Using LDA in GPAW, densities of states near the Fermi level were calculated for 8 crystals that contain cobalt, and the table gives the results. All structures come from an earlier relaxation with PBE, a different method. The mean atomic mass needs no calculation of the crystal, since the formula fixes it.

```
crystal           mean atomic mass (u)  DOS within 0.2 eV of the Fermi level (states/eV per atom)
CoRu (Cmmm)                       80.0                                                        1.8
Co3Au5 (P4mm)                    145.2                                                        1.0
Co2CuRu (P-6m2)                   70.6                                                        1.0
Co3NiTe4 (P2/m)                   93.2                                                        0.9
CoCu6Pt (P-6m2)                   79.4                                                        0.8
Al4CoPt (I422)                    60.3                                                        0.6
VCoO4 (Cmmm)                      29.0                                                        0.5
TiGa5Co (P4/mmm)                  65.1                                                        0.4
```

The mean atomic mass and the density of states near the Fermi level tend to rise together: a crystal whose mean atomic mass is higher usually has a higher density of states near the Fermi level. Co3Au5 runs against this: its mean atomic mass is higher than that of CoRu (145.2 u against 80.0 u), yet its density of states near the Fermi level, 1.0 states/eV per atom, is lower than the 1.8 states/eV per atom of CoRu. At the top of the range, CoRu reaches a density of states near the Fermi level of 1.8 states/eV per atom. At the bottom stands TiGa5Co with 0.4 states/eV per atom.